# Computed values of band gap and formation energy for crystals of space group Amm2 that contain nitrogen

This table contains 10 crystals of space group Amm2 that contain nitrogen together with their band gap and formation energy. None of the values were taken from elsewhere, since I calculated all of them with rVV10 in VASP 6.6.1.

| crystal | band gap (eV) | formation energy (eV/atom) |
|---|---|---|
| Al2BN3 | 2.4 | -1.0691 |
| B4AsN3 | 0.2 | -0.2751 |
| B3SbN4 | 0.0 | -0.1251 |
| B4SbN3 | 0.0 | -0.0452 |
| ScB3N4 | 0.2 | -0.5974 |
| BSbN2 | 0.0 | 0.2643 |
| AlB2N3 | 2.4 | -1.0133 |
| ScB2N3 | 0.2 | -0.8923 |
| InB2N3 | 0.0 | -0.3353 |
| InB3N4 | 0.0 | -0.1229 |

The formation energy ranges from -1.0691 eV/atom for Al2BN3 to 0.2643 eV/atom for BSbN2. In general I found that a higher formation energy goes together with a smaller band gap, but not in every case. An example that breaks the pattern is B4AsN3 compared with InB2N3. Its formation energy (-0.2751 eV/atom) is higher than that of InB2N3 (-0.3353 eV/atom), and still its band gap (0.2 eV) is larger than the 0.0 eV of InB2N3.